**Calculated mean nearest-neighbour distance and surface energy of films with (010) faces**

This table collects 11 films with (010) faces together with their mean nearest-neighbour distance and surface energy. The values come from calculations with SevenNet-0+D3(BJ), run in SevenNet.

```
crystal           crystal structure    film  mean nearest-neighbour distance (Å)  surface energy (J/m²)
CaF2(010)                      Pnma   7.3 Å                                 2.26                    0.8
CsPbBr3(010)                   Pnma   4.5 Å                                 2.97                    0.2
YTaO4(010)                     P2/c  16.3 Å                                 1.98                    1.0
GaIn4Sb3As2(010)                 Cm   4.4 Å                                 2.65                    0.5
LiInF4(010)                    Pbcn  17.6 Å                                 1.99                    0.7
Nb2O5(010)                     Pmmn   6.4 Å                                 1.89                    0.8
Sr2ZnBiP(010)                P2_1/m   8.9 Å                                 2.61                    0.8
Al2GaAsP2(010)                 Imm2   3.9 Å                                 2.33                    0.8
ZrGeO4(010)                    Cmmm  16.9 Å                                 1.94                    1.3
NbNO(010)                    P2_1/c   7.5 Å                                 1.97                    2.5
TiGeO4(010)                    Cmmm   9.6 Å                                 1.89                    1.2
```

Crystals with a higher surface energy mostly have a smaller mean nearest-neighbour distance. YTaO4(010) and Nb2O5(010) go against this. With 1.0 J/m², YTaO4(010) has the higher surface energy (for Nb2O5(010) it is 0.8 J/m²), but the mean nearest-neighbour distance of YTaO4(010), 1.98 Å, is larger than that of Nb2O5(010), 1.89 Å.